**Net spin moment per atom and degree of spin polarisation near the Fermi level for a set of crystals that contain vanadium**

I run PBE calculations in CP2K for 13 crystals that contain vanadium, and the table shows the resulting net spin moment per atom and degree of spin polarisation near the Fermi level. These values use structures that I first relax with PBE+D3(BJ). No calculation goes into the mean atomic mass. The formula fixes it.

```
crystal    structure  mean atomic mass (u)  net moment per atom (μB)  degree of spin polarisation (%)
Na2VF6         P-3m1                    23                     0.111                           100.00
Li2VF6         P-3m1                    20                     0.111                           100.00
VMoS4          P-6m2                    46                     0.122                            38.21
NbVSnS6           Cm                    51                     0.126                            22.55
VWS4             R3m                    61                     0.127                            44.65
VSn2Se6        P-3m1                    85                     0.133                            68.72
VBiTe4         P-6m2                   128                     0.148                            19.98
VMoSe4         P-6m2                    77                     0.149                            35.37
VSnSe2S2       P-3m1                    65                     0.173                            76.83
VSe2       CdI2 type                    70                     0.197                             1.46
HfTaVSe6          R3                    98                     0.204                            49.71
VPtSe3S         P3m1                    86                     0.212                            75.54
HfVTe2Se2         Pm                   107                     0.232                            60.26
```

The net spin moment per atom hardly separates VBiTe4 (0.148 μB) from VMoSe4 (0.149 μB), while the mean atomic mass does: 128 u for VBiTe4, 77 u for VMoSe4. The net spin moment per atom and the mean atomic mass mostly go together. A larger net spin moment per atom usually comes with a higher mean atomic mass. Against this tendency, VSnSe2S2 has a larger net spin moment per atom than VSn2Se6 (0.173 μB against 0.133 μB) and yet a lower mean atomic mass (65 u against 85 u). One more counterexample involves VBiTe4 and VSe2. For VBiTe4 the net spin moment per atom is 0.148 μB, and for VSe2 it is 0.197 μB, so VSe2 has the larger net spin moment per atom, but the mean atomic mass of VSe2 (70 u) is lower than that of VBiTe4 (128 u). Averaged over the crystals that contain selenium, 7 in all, the net spin moment per atom is 0.186 μB. For the rest it is 0.124 μB. This kind of calculation leaves open whether each of these crystals can be made, and a few of them exist only on paper.